For each of the 10 crystals of space group P-4m2 below, the elastic constant C33, Young's modulus and lattice parameter a were calculated with EAM, using LAMMPS 22 Jul 2025.

\begin{tabular}{lrrr}
\hline
crystal & C33 (GPa) & Young's modulus (GPa) & a (Å) \\
\hline
Mg3Au8Pd & 156 & 88.2 & 5.38 \\
AlFeCo3Pd3 & 192 & 135.9 & 3.78 \\
Fe2Co3Ni3 & 193 & 160.7 & 3.55 \\
FeCo3Ni3Pd & 193 & 157.1 & 3.61 \\
FeCo3Ni3Pt & 199 & 162.9 & 3.60 \\
Fe2Co3Pd3 & 216 & 147.2 & 3.72 \\
Fe4Ni7Pt5 & 226 & 149.1 & 3.63 \\
Co3Pt3Mo2 & 226 & 150.4 & 3.81 \\
Fe2Co3Pt3 & 229 & 149.6 & 3.68 \\
Co3Ni3Pt2 & 242 & 165.0 & 3.60 \\
\hline
\end{tabular}

Where the Young's modulus is higher, the lattice parameter a is usually smaller, although the relation is not strict. Compare Co3Pt3Mo2 and Fe2Co3Pd3: the Young's modulus is higher for Co3Pt3Mo2 (150.4 GPa as opposed to 147.2 GPa), yet the lattice parameter a of Co3Pt3Mo2 is larger, at 3.81 Å against 3.72 Å.

These calculations say nothing about whether every crystal listed can be made, and some of them exist only on paper.